In this exercise we look at 17 crystals of space group Pm-3m. Their volume per atom and Young's modulus were calculated with PBEsol, using VASP, and are listed in the table.

```
crystal	volume per atom (Å³)	Young's modulus (GPa)
CsK3I4	47.2	13.99
K4HI3	40.5	16.54
Na3LiI4	31.3	25.36
Na4HI3	30.4	24.26
CaSn3Se3S	25.5	75.36
Rb3KH4	25.1	22.95
CsK3H4	24.9	22.89
Na3LiBr4	24.7	33.29
La3YS4	23.5	115.19
Y3TlC	23.0	159.73
LiAg3Cl4	19.7	28.82
Mg3PH3	15.7	95.04
Ti3InN	14.3	95.21
Lu3TiN4	12.1	392.56
ScHf3N4	11.2	448.25
AlFe3B	10.8	273.28
NbW3C4	10.4	471.87
```

The Young's modulus ranges from 13.99 GPa for CsK3I4 to 471.87 GPa for NbW3C4. In most cases, a crystal with a larger volume per atom has a lower Young's modulus. Against this tendency, Na3LiI4 has a larger volume per atom than CsK3H4 (31.3 Å³ against 24.9 Å³) and still a higher Young's modulus (25.36 GPa against 22.89 GPa). Splitting the table, the 3 crystals that contain nitrogen give a mean Young's modulus of 312.01 GPa and the remaining ones 98.47 GPa.